# A comparison of mean nearest-neighbour distance and work function across single layers that contain selenium

The table below lists the mean nearest-neighbour distance and work function of 8 single layers that contain selenium, as calculated with PBEsol in ABINIT 10.8.3.

| crystal | mean nearest-neighbour distance (Å) | work function (eV) |
|---|---|---|
| TaSe2 | 2.5839 | 4.661 |
| ZrTiSe4 | 2.5751 | 5.364 |
| GeSe2 | 2.5534 | 5.524 |
| WSe2 | 2.5249 | 4.976 |
| TaNbSe2S2 | 2.4985 | 5.017 |
| VAlSe4 | 2.4758 | 5.503 |
| TaMoSe2S2 | 2.4676 | 5.076 |
| TaVSe2S2 | 2.4230 | 5.079 |

Within this set, the largest mean nearest-neighbour distance belongs to TaSe2 (2.5839 Å), while the smallest mean nearest-neighbour distance is found for TaVSe2S2 (2.4230 Å). Comparing the mean nearest-neighbour distance with the work function across the table reveals no consistent pattern.